I calculated the band gaps of 10 crystals of space group R3m with r2SCAN+D4, using VASP, and collected the results in the following table. The atomic positions and cell shapes came from an earlier relaxation with PBE. The column with the mean atomic mass was added from the formulas and was not an output of the calculations.

| crystal | band gap (eV) | mean atomic mass (u) |
|---|---|---|
| MgAlInO4 | 3.1 | 32.9 |
| Al3InAs4 | 1.3 | 61.9 |
| Zn7Se5S2 | 1.7 | 65.5 |
| Li4GaIn3Se8 | 0.5 | 67.1 |
| Cd2SeS | 1.1 | 84.0 |
| AlGaIn2Sb4 | 0.0 | 101.7 |
| InAuSeS | 0.0 | 105.7 |
| GaInSb2 | 0.0 | 107.0 |
| Hg7Se5S2 | 0.0 | 133.1 |
| SrAu4TeC | 0.0 | 145.0 |

Crystals with a larger band gap tended to have a lower mean atomic mass. Zn7Se5S2 and Al3InAs4 went against this. With 1.7 eV, Zn7Se5S2 had a larger band gap than Al3InAs4, which had 1.3 eV. Even so, the mean atomic mass of Zn7Se5S2, 65.5 u, was higher than that of Al3InAs4, 61.9 u. The mean band gap was 1.5 eV for the 3 crystals that contain aluminium and 0.5 eV for the remaining ones.